Here are the calculated elastic constant C33 and mean nearest-neighbour distance of 6 crystals that contain antimony. Method: PBE, run in VASP.

| crystal | C33 (GPa) | mean nearest-neighbour distance (Å) |
|---|---|---|
| Li2TaSbO6 (P4/m) | 446 | 2.0633 |
| Ga4SbAsP2 (R3m) | 129 | 2.4381 |
| Al4GaSbAs4 (R3m) | 126 | 2.5013 |
| Al4GaSb2As3 (R3m) | 118 | 2.5259 |
| SiSb2O7 (P6_3/m) | 110 | 1.8316 |
| LiSbF4 (R-3m) | 51 | 2.1916 |

In mean nearest-neighbour distance, SiSb2O7 sits at the bottom with 1.8316 Å. Al4GaSb2As3 sits at the top with 2.5259 Å. The mean nearest-neighbour distance and the elastic constant C33 show no clear relation in this table.